**Band gaps for a set of crystals of space group C2/m that contain nitrogen**

Below are band gaps for 9 crystals of space group C2/m that contain nitrogen, as obtained from calculations with PBE in GPAW. Structures used here come from an earlier relaxation with PBEsol. Mean atomic mass is given for reference and is fixed by the formula of each crystal.

```
crystal    mean atomic mass (u)  band gap (eV)
Hf6CN5                     96.1            0.0
Zr5TiN6                    49.0            0.0
TiNbN2                     42.2            0.0
Rb4NCl                     65.2            0.0
Sc4InN5                    36.5            0.8
Sc4AlInN6                  33.8            1.0
YAl3N4                     28.2            2.0
ScAl3N4                    22.7            2.2
Al3BN4                     18.5            2.4
```

The mean band gap is 1.9 eV among the 4 crystals that contain aluminium and 0.2 eV among the rest. Crystals with a larger band gap tend to have a lower mean atomic mass.